This section collects the change in volume per atom, maximum gap near the Fermi level, maximum atomic spin moment and distance to the site's neighbours of 13 point defects in crystals that contain oxygen. Every value was obtained from PBEsol calculations carried out in VASP.

```
crystal    crystal structure                                                              defect  change in volume (%)  max. gap near the Fermi level (eV)  max. spin moment of an atom (μB)  mean distance to neighbours (Å)
ZrO2                  Pca2_1                                           Y-doped, cell of 24 atoms                  2.37                                 3.8                               0.1                           2.2820
Al3GaO6                   R3                                          Er-doped, cell of 40 atoms                  3.26                                 2.3                               2.9                           2.1897
Sc2AlGaO6                 R3                                          Sn-doped, cell of 40 atoms                  4.71                                 3.1                               0.3                           2.1832
Sc2O3                  P-3m1                                           N-doped, cell of 30 atoms                  0.82                                 2.5                               0.4                           2.1411
TiMnO3                   R3c                                          Ni-doped, cell of 40 atoms                 -0.80                                 0.4                               4.1                           2.0676
MgZnO2                  P3m1  Mn-doped, +3% biaxial strain in the (0001) plane, cell of 36 atoms                  0.39                                 0.7                               4.3                           2.0404
HfTiO4              P2_12_12                                          Ta-doped, cell of 24 atoms                  0.00                                 2.8                               0.3                           1.9906
Si3GeO8                 Cmmm                                          Ag-doped, cell of 48 atoms                  3.04                                 2.7                               0.4                           1.9869
Mg3Al2O6                 R3m                                                             5.56% N                  0.81                                 2.2                               0.5                           1.9745
BaSrTi2O6               P4mm                                                             4.17% N                  0.29                                 1.4                               0.4                           1.9239
Ga3InO6                   Cm                                                             5.56% N                 -1.40                                 0.9                               0.6                           1.8950
Fe2S3O12                 R-3                                          Al-doped, cell of 34 atoms                 -2.81                                 1.0                               4.0                           1.8902
SiO2                  P3_221                                                             5.56% N                  0.71                                 4.1                               0.5                           1.7067
```

Sorting the crystals by maximum atomic spin moment reveals a general tendency for the maximum gap near the Fermi level to be smaller where the maximum atomic spin moment is larger. A counterexample is provided by SiO2 with 5.56% N, whose maximum atomic spin moment of 0.5 μB is larger than the 0.3 μB of Ta-doped HfTiO4, while its maximum gap near the Fermi level of 4.1 eV is larger than that of Ta-doped HfTiO4, which is 2.8 eV. Another such case concerns Er-doped Al3GaO6 and BaSrTi2O6 with 4.17% N. Of the two, Er-doped Al3GaO6 has the larger maximum atomic spin moment, 2.9 μB as opposed to 0.4 μB. Even so, its maximum gap near the Fermi level is larger, with 2.3 eV for Er-doped Al3GaO6 and 1.4 eV for BaSrTi2O6 with 4.17% N. The maximum atomic spin moment ranges from 0.1 μB for Y-doped ZrO2 to 4.3 μB for Mn-doped MgZnO2.